For each of 9 films with (110) faces, the workflow calculated the work function, density of states near the Fermi level, surface energy and mean nearest-neighbour distance with vdW-DF-cx, using SIESTA. The results are collected in the following table.

```
crystal	crystal structure	film	work function (eV)	DOS within 0.2 eV of the Fermi level (states/eV per atom)	surface energy (J/m²)	mean nearest-neighbour distance (Å)
NiPt(110)	P4/mmm	5.7 Å	5.1	1.73	2.8	2.57
PtRu(110)	P4/mmm	5.7 Å	5.1	1.39	3.1	2.66
Co3Ni(110)	P4/mmm	3.4 Å	4.4	1.33	3.3	2.35
V2MnCo(110)	P4/mmm	6.1 Å	4.4	0.85	3.1	2.39
MnNi(110)	CsCl type	4.1 Å	4.3	0.65	2.5	2.41
HfRu(110)	CsCl type	9.1 Å	4.1	0.63	2.8	2.72
Al(110)	fcc	8.5 Å	3.7	0.55	1.3	2.80
YBi(110)	rock salt	13.2 Å	3.6	0.27	1.2	3.09
GaBi(110)	zinc blende	6.7 Å	4.1	0.13	0.5	2.78
```

Looking at the mean nearest-neighbour distance column, YBi(110) stands at the top with 3.09 Å, whereas Co3Ni(110), at 2.35 Å, has the smallest mean nearest-neighbour distance of the table. Comparing the columns shows that a smaller mean nearest-neighbour distance mostly accompanies a higher surface energy, even if the pattern has exceptions. A counterexample appears with PtRu(110) and MnNi(110): with 3.1 J/m² against 2.5 J/m², PtRu(110) has the higher surface energy, and still its mean nearest-neighbour distance is larger, at 2.66 Å compared with 2.41 Å.